### Maximum zone-centre phonon frequency without LO shift and mean nearest-neighbour distance across crystals of space group C2/m

For 16 crystals of space group C2/m, the table gives the maximum zone-centre phonon frequency without LO shift and mean nearest-neighbour distance as PBEsol calculations in the unnamed code yield them. Unlike the other columns, the mean atomic mass needs no calculation, since the formula fixes it.

```
crystal        mean atomic mass (u)  max. phonon at Γ, no LO shift (cm⁻¹)  mean nearest-neighbour distance (Å)
In2Ge2O7                       44.3                                 979.2                                1.823
BaSrRh4Ge4                     92.7                                 263.3                                2.605
TaCo2N3                        56.8                                 625.9                                2.018
Mg2TiGeO6                      26.5                                 708.5                                1.947
SrC2                           37.2                                1877.8                                1.750
Sn5PbSe6                      106.2                                 143.2                                2.963
TiMo6                          89.1                                 275.1                                2.684
AgNbO3                         49.8                                 731.8                                1.981
Al2O3                          20.4                                 815.9                                1.791
Al5Ni                          32.3                                 395.6                                2.698
Cu2AuSn3                      113.4                                 229.0                                2.635
AlIn2Cu3O6                     45.3                                 688.3                                1.895
GeSe4C                         66.8                                 852.8                                2.040
Rh2Ru5                        101.6                                 223.9                                2.643
ScGaO3                         32.5                                 722.6                                1.887
Sr2CaMgCu4Sb4                  81.7                                 219.2                                2.753
```

The maximum zone-centre phonon frequency without LO shift and the mean nearest-neighbour distance mostly move in opposite directions in this table. One exception involves GeSe4C and AlIn2Cu3O6. Although GeSe4C has the higher maximum zone-centre phonon frequency without LO shift, with 852.8 cm⁻¹ against 688.3 cm⁻¹, its mean nearest-neighbour distance of 2.040 Å is larger than that of AlIn2Cu3O6, 1.895 Å. A further exception involves Al5Ni and Cu2AuSn3. The maximum zone-centre phonon frequency without LO shift of Al5Ni is higher than that of Cu2AuSn3 (395.6 cm⁻¹ versus 229.0 cm⁻¹), but the mean nearest-neighbour distance of Al5Ni, at 2.698 Å, is larger than the 2.635 Å of Cu2AuSn3. Sn5PbSe6 has the largest mean nearest-neighbour distance in the table, 2.963 Å, and SrC2 the smallest, 1.750 Å.